Set out below are the band gap, ionisation energy and mean nearest-neighbour distance of 9 films that contain sulfur. Every value was calculated with GPAW, using r2SCAN.

```
crystal,crystal structure,film,band gap (eV),ionisation energy (eV),mean nearest-neighbour distance (Å)
Rb2S(111),antifluorite,9.0 Å,2.2,3.0,3.363
K2S(111),antifluorite,4.2 Å,2.4,3.2,3.200
KCrS2(11-20),R-3m,7.2 Å,0.6,3.8,2.532
Na2S(111),antifluorite,7.5 Å,2.9,4.2,2.803
BaS(001),rock salt,19.3 Å,2.4,4.4,3.178
PtS(101),P4_2/mmc,12.1 Å,0.7,5.6,2.283
MgS(001),rock salt,10.4 Å,3.6,5.8,2.558
Cd2SeS(100),Pmn2_1,8.4 Å,1.9,6.1,2.520
BeS(110),zinc blende,10.3 Å,3.4,6.8,2.067
```

- The ionisation energy ranges from 3.0 eV for Rb2S(111) to 6.8 eV for BeS(110).
- The mean nearest-neighbour distance and the ionisation energy broadly move in opposite directions: where the one is larger, the other is usually lower.
- The tendency does not hold for BaS(001) and KCrS2(11-20). Although the mean nearest-neighbour distance of BaS(001) is larger (3.178 Å as against 2.532 Å), its ionisation energy of 4.4 eV is higher than the 3.8 eV of KCrS2(11-20).
- With mean nearest-neighbour distances of 2.532 Å and 2.520 Å, KCrS2(11-20) and Cd2SeS(100) are hardly distinguishable in this respect, yet the ionisation energy is 3.8 eV for the one and 6.1 eV for the other.